## Electron affinity, ionisation energy and minimum direct gap of films that contain selenium

This table brings together 15 films that contain selenium and reports their electron affinity, ionisation energy and minimum direct gap, which we compute with SCAN in VASP 6.6.1. The crystal structures rest on a relaxation with PBEsol, carried out before the present calculations.

| crystal | crystal structure | film | electron affinity (eV) | ionisation energy (eV) | minimum direct gap (eV) |
|---|---|---|---|---|---|
| PbSe(001) | rock salt | 12.2 Å | 3.43 | 4.5 | 1.120 |
| NaSbTeSe(11-20) | R3m | 8.4 Å | 3.48 | 4.6 | 1.328 |
| Zn2Cd3Se2S3(11-20) | R3m | 4.1 Å | 3.58 | 6.1 | 2.560 |
| ZnSe(110) | zinc blende | 10.0 Å | 3.63 | 5.9 | 2.290 |
| Zn4CdSe5(11-20) | R3m | 6.1 Å | 3.69 | 5.9 | 2.218 |
| Zn3Hg2SeS4(010) | Imm2 | 4.0 Å | 3.74 | 5.5 | 1.806 |
| Ga2Cu2Te3Se(110) | – | 8 Å, Se at the surface | 3.98 | 5.0 | 1.170 |
| Ge3TeSeS(010) | Cm | 7.9 Å | 4.12 | 5.0 | 0.925 |
| ZnCd2SeS2(010) | Imm2 | 18.2 Å | 4.24 | 6.0 | 1.737 |
| LiBiTeSe(100) | Pmn2_1 | 8.9 Å | 4.35 | 5.0 | 0.619 |
| Zr3Se2O4(100) | – | 8 Å, Se at the surface | 4.55 | 6.7 | 2.396 |
| NaLiSb2Se4(010) | Cm | 8.6 Å | 4.58 | 5.0 | 0.454 |
| Pt3SeS2(101) | – | 9 Å, Se at the surface | 4.96 | 5.4 | 0.515 |
| Hg5Te3Se2(110) | – | 12 Å, Se at the surface | 4.98 | 5.2 | 0.207 |
| Ti3SeO5(001) | – | 14 Å, Se at the surface | 5.06 | 7.0 | 2.170 |

A higher ionisation energy usually goes with a larger minimum direct gap, although the trend is not strict. Compare Pt3SeS2(101) with NaSbTeSe(11-20): the ionisation energy of Pt3SeS2(101), 5.4 eV, exceeds that of NaSbTeSe(11-20), 4.6 eV, yet the minimum direct gap of Pt3SeS2(101), 0.515 eV, is smaller than the 1.328 eV of NaSbTeSe(11-20). PbSe(001) has the lowest ionisation energy of the set and Ti3SeO5(001) the highest, with 4.5 eV and 7.0 eV. The 5 crystals that contain tellurium have a mean ionisation energy of 5.0 eV, the others one of 5.8 eV.